# Lattice parameter a, elastic constant C33 and elastic constant C12 for a set of crystals of space group P-62m that contain antimony

The table lists the lattice parameter a, elastic constant C33 and elastic constant C12 of 7 crystals of space group P-62m that contain antimony, all calculated with PET-OMat-S in UPET.

| crystal | a (Å) | C33 (GPa) | C12 (GPa) |
|---|---|---|---|
| CrNiSb | 6.45 | 117.8 | 62 |
| MnFeSb | 6.84 | 102.6 | 98 |
| Mn2NiPdSb2 | 6.86 | 96.7 | 210 |
| TiCrSb | 6.89 | 88.8 | 117 |
| Ca3Ag3SbAs2 | 7.40 | 93.5 | 28 |
| Li6CoSb2 | 7.85 | 78.6 | 21 |
| Ba2NaLiSb2 | 8.45 | 56.0 | 24 |

The lattice parameter a ranged from 6.45 Å for CrNiSb to 8.45 Å for Ba2NaLiSb2. Where the elastic constant C33 was higher, the lattice parameter a was usually smaller. Ca3Ag3SbAs2 and TiCrSb went against this. With an elastic constant C33 of 93.5 GPa, Ca3Ag3SbAs2 exceeded TiCrSb, at 88.8 GPa, yet the lattice parameter a of Ca3Ag3SbAs2 was 7.40 Å and thus larger than the 6.89 Å of TiCrSb.